Calculated Debye temperature, elastic constant C12 and elastic constant C44 of crystals that contain nickel

PBEsol calculations performed in VASP provide the Debye temperature, elastic constant C12 and elastic constant C44 of the 13 crystals that contain nickel collected here.

| crystal | elastic Debye temperature (K) | C12 (GPa) | C44 (GPa) |
|---|---|---|---|
| Ni3Ru (Cu3Au type) | 485.1 | 215 | 152 |
| NiRu (R-3m) | 522.1 | 212 | 139 |
| NiRu2 (P-62m) | 494.0 | 218 | 117 |
| Al3Ni2Ru (P4/mmm) | 553.7 | 150 | 116 |
| Co3NiSi3Ge (R3) | 560.9 | 146 | 97 |
| ScNiP (half-Heusler) | 527.3 | 93 | 79 |
| HfNiSn (half-Heusler) | 351.1 | 77 | 79 |
| ScGaNi2 (Heusler) | 386.1 | 125 | 75 |
| LuNiBi (half-Heusler) | 265.0 | 50 | 51 |
| NiRuSi4 (R-3m) | 383.5 | 135 | 49 |
| Ni3Pb2Se2 (R-3m) | 213.3 | 57 | 38 |
| ZnCdNiSn (P3m1) | 208.3 | 55 | 21 |
| NiSi (P4/mmm) | 307.3 | 142 | 12 |

A higher elastic constant C12 is, for most entries, accompanied by a higher elastic constant C44. Compared with HfNiSn, NiSi combines a higher elastic constant C12 (142 GPa versus 77 GPa) with a lower elastic constant C44 (12 GPa versus 79 GPa), contrary to the tendency stated above. The mean elastic constant C12 is 186 GPa for the 5 crystals that contain ruthenium and 93 GPa for all other crystals in the table. Among these crystals, NiRu2 has the highest elastic constant C12 (218 GPa) and LuNiBi the lowest elastic constant C12 (50 GPa).